Using the unnamed code with r2SCAN+rVV10, the maximum atomic spin moment and change in volume per atom were calculated for 8 point defects in crystals that contain nitrogen. The table below shows what came out.

```
crystal	crystal structure	defect	max. spin moment of an atom (μB)	change in volume (%)
GaN	zinc blende	Ni-doped, cell of 32 atoms	1.749	-0.24
InN	wurtzite	Ag-doped, cell of 36 atoms	0.385	0.21
AlN	zinc blende	Li-doped, cell of 54 atoms	0.322	0.63
InAlN2	P3m1	Cd-doped, +1.5% biaxial strain in the (0001) plane, cell of 36 atoms	0.159	0.52
Y2C3N6	C2/m	Ge-doped, cell of 33 atoms	0.086	5.29
CuPN2	I-42d	Pd-doped, cell of 64 atoms	0.574	0.78
H4NF	P6_3mc	12.5% O	0.697	0.27
BN	P-6m2	12.5% C	0.221	1.79
```

The crystal with the largest maximum atomic spin moment is Ni-doped GaN (1.749 μB), and the one with the smallest maximum atomic spin moment is Ge-doped Y2C3N6 (0.086 μB). As a rule, crystals with a larger maximum atomic spin moment have a smaller change in volume per atom, though the rule does not hold in every case. Pd-doped CuPN2 does not follow this pattern. Its maximum atomic spin moment of 0.574 μB is larger than the 0.159 μB of Cd-doped InAlN2, yet its change in volume per atom, 0.78 %, is larger than that of Cd-doped InAlN2 (0.52 %).